This table collects calculated effective hole mass and minimum direct gap for 6 crystals that contain silicon, obtained with PBEsol+D3(BJ) as implemented in SIESTA. The crystal structures were relaxed with PBEsol before these calculations. No calculation is needed for the mean atomic mass, which is determined by the formula.

| crystal | structure | hole mass (mₑ) | minimum direct gap (eV) | mean atomic mass (u) |
|---|---|---|---|---|
| SiCO4 | P2 | 3.944 | 6.53 | 17 |
| SiO2 | I-42d | 3.193 | 6.31 | 20 |
| ZnSiN2 | R-3m | 0.648 | 3.01 | 30 |
| Mg2SiSnN4 | I-4 | 1.054 | 2.56 | 31 |
| ZnSiCS | R3m | 0.478 | 1.96 | 34 |
| Si2As2O | Cmc2_1 | 0.623 | 1.26 | 44 |

Across the table, mean atomic mass and effective hole mass tend to move in opposite directions: where the mean atomic mass is higher, the effective hole mass is mostly smaller. For Mg2SiSnN4 and ZnSiN2, the tendency is reversed. Although Mg2SiSnN4 has the higher mean atomic mass (31 u against 30 u), its effective hole mass of 1.054 mₑ is larger than that of ZnSiN2, 0.648 mₑ. Taking only the 3 crystals that contain oxygen, the mean effective hole mass comes to 2.587 mₑ. The remaining crystals give 0.727 mₑ.